# Calculated band gap, formation energy, maximum zone-centre phonon frequency without LO shift and Debye temperature of crystals that contain nitrogen

We calculated the band gap, formation energy, maximum zone-centre phonon frequency without LO shift and Debye temperature for 12 crystals that contain nitrogen with PBEsol in VASP, and the results are listed below.

| crystal | band gap (eV) | formation energy (eV/atom) | max. phonon at Γ, no LO shift (cm⁻¹) | elastic Debye temperature (K) |
|---|---|---|---|---|
| ZrHf3CN (Amm2) | 0.000 | -1.0489 | 628.8 | 402 |
| TaMoN (P4/nmm) | 0.000 | -0.9094 | 598.5 | 536 |
| Zr2Hf3N5 (I4/mmm) | 0.000 | -1.9787 | 538.5 | 558 |
| Zr2SiN3 (P-3m1) | 0.000 | -1.2579 | 658.1 | 663 |
| Al4PN3 (P3m1) | 0.000 | -1.0446 | 746.0 | 701 |
| Sc3AlN4 (C2/m) | 0.187 | -1.8365 | 665.4 | 908 |
| Y2ScGaN4 (P2/m) | 0.417 | -1.4042 | 615.8 | 591 |
| ScAlIn2N4 (P2/m) | 0.927 | -0.6798 | 635.1 | 623 |
| YGaN2 (R-3m) | 1.442 | -0.9366 | 585.2 | 389 |
| YScIn2N4 (P2/m) | 1.778 | -0.8947 | 591.1 | 537 |
| ZrNbNO3 (P2_1) | 2.498 | -2.6906 | 769.3 | 614 |
| GaInB2N4 (I-4) | 2.726 | -0.5700 | 852.4 | 790 |

The Debye temperature runs from 389 K for YGaN2 up to 908 K for Sc3AlN4. Crystals with a higher Debye temperature mostly have a higher maximum zone-centre phonon frequency without LO shift as well. Zr2Hf3N5 and ZrHf3CN go against this. With 558 K, Zr2Hf3N5 has the higher Debye temperature (for ZrHf3CN it is 402 K), but the maximum zone-centre phonon frequency without LO shift of Zr2Hf3N5, 538.5 cm⁻¹, is lower than that of ZrHf3CN, 628.8 cm⁻¹. For ScAlIn2N4, the Debye temperature is 623 K and the maximum zone-centre phonon frequency without LO shift is 635.1 cm⁻¹. For ZrNbNO3, the Debye temperature is close at 614 K, but the maximum zone-centre phonon frequency without LO shift is clearly different at 769.3 cm⁻¹. We can split the table into two groups: 3 crystals that contain aluminium, with a mean Debye temperature of 744 K, and the rest, with a mean of 564 K.